# Table of substitution energy and maximum gap near the Fermi level for point defects in crystals that contain zinc

r2SCAN+rVV10 calculations in the unnamed code gave the substitution energy and maximum gap near the Fermi level listed here for 17 point defects in crystals that contain zinc.

| crystal | crystal structure | defect | substitution energy (eV) | max. gap near the Fermi level (eV) |
|---|---|---|---|---|
| ZnAl2O4 | spinel | As-doped, cell of 56 atoms | 7.48 | 3.096 |
| Mg3Zn2O5 | I4/mmm | In-doped, cell of 50 atoms | 5.02 | 2.421 |
| Cu2ZnSnS4 | I-4 | Se-doped, cell of 32 atoms | 3.66 | 0.216 |
| ZnS | zinc blende | Ge-doped, cell of 32 atoms | 2.77 | 1.684 |
| ZnCN2 | I-42d | As-doped, cell of 32 atoms | 2.42 | 2.998 |
| ZnHgS2 | P3m1 | P-doped, cell of 36 atoms | 1.74 | 0.459 |
| ZnO | zinc blende | Cd-doped, cell of 32 atoms | 1.11 | 0.964 |
| ZnCd2Te3 | Imm2 | In-doped, cell of 30 atoms | 1.11 | 0.996 |
| ZnSnAs2 | I-42d | Cu-doped, cell of 32 atoms | 0.95 | 0.249 |
| Zn3CdO4 | Cm | In-doped, cell of 32 atoms | 0.27 | 0.567 |
| ZnAg2GeTe4 | I-4 | Si-doped, cell of 32 atoms | -0.10 | 0.535 |
| ZnAg2I4 | Pmn2_1 | Li-doped, cell of 28 atoms | -0.25 | 2.577 |
| Mg3Zn2CdO6 | P31m | Ga-doped, cell of 36 atoms | -0.26 | 1.742 |
| TiZnO3 | R3c | Zr-doped, cell of 40 atoms | -0.68 | 3.306 |
| ZnCu2GeS4 | I-42m | Si-doped, cell of 40 atoms | -0.90 | 0.926 |
| Mg3ZnO4 | Pm-3m | Al-doped, cell of 64 atoms | -1.23 | 2.877 |
| MgZnGeSnO6 | R3 | Al-doped, cell of 40 atoms | -1.50 | 2.932 |

Across these crystals, maximum gap near the Fermi level and substitution energy do not follow each other in any clear way. As-doped ZnAl2O4 has the highest substitution energy in the table, 7.48 eV, and Al-doped MgZnGeSnO6 the lowest substitution energy, -1.50 eV. The 3 crystals that contain germanium have a mean substitution energy of -0.83 eV, the others one of 1.72 eV.